Point defects in crystals that contain silicon, maximum shift of a host atom, maximum gap near the Fermi level and outward shift of the neighbours

The table holds the maximum shift of a host atom, maximum gap near the Fermi level and outward shift of the neighbours of 8 point defects in crystals that contain silicon. All values are my own calculations with PBEsol, run in GPAW 26.7.0.

```
crystal   crystal structure                                      defect  max. shift of a host atom (Å)  max. gap near the Fermi level (eV)  mean outward shift of neighbours (Å)
Si3Ge                  Cmcm         Si-on-Ge antisite, cell of 32 atoms                          0.038                               0.393                                 −0.04
Si9Ge                   I-4         Si-on-Ge antisite, cell of 40 atoms                          0.040                               0.470                                 −0.04
SiGe                  P-6m2         Ge-on-Si antisite, cell of 36 atoms                          0.043                               0.250                                  0.04
Si3Ge3N8                 P3   N vacancy (site 3 of 8), cell of 27 atoms                          0.082                               2.198                                 −0.05
SiC                wurtzite          Si-on-C antisite, cell of 48 atoms                          0.270                               1.651                                  0.26
Si4SnC5                 R3m  Si vacancy (site 4 of 4), cell of 39 atoms                          0.325                               0.655                                  0.27
Si3N4                 I-43d          Si-on-N antisite, cell of 28 atoms                          0.327                               1.788                                  0.33
Ge2SiN4                Imma                Si vacancy, cell of 27 atoms                          0.682                               1.799                                  0.41
```

The largest maximum shift of a host atom here belongs to the Si vacancy in Ge2SiN4, at 0.682 Å. At the other end is the Si-on-Ge antisite in Si3Ge, with 0.038 Å. I see the outward shift of the neighbours and the maximum shift of a host atom rising together in most cases: a crystal with a larger outward shift of the neighbours usually has a larger maximum shift of a host atom.

Compare the Si-on-Ge antisite in Si3Ge with the N vacancy in Si3Ge3N8: the first has the larger outward shift of the neighbours (−0.04 Å against −0.05 Å) and still the smaller maximum shift of a host atom (0.038 Å against 0.082 Å). Averaged over the 3 crystals that contain nitrogen, the maximum shift of a host atom is 0.364 Å. For the rest it is 0.143 Å.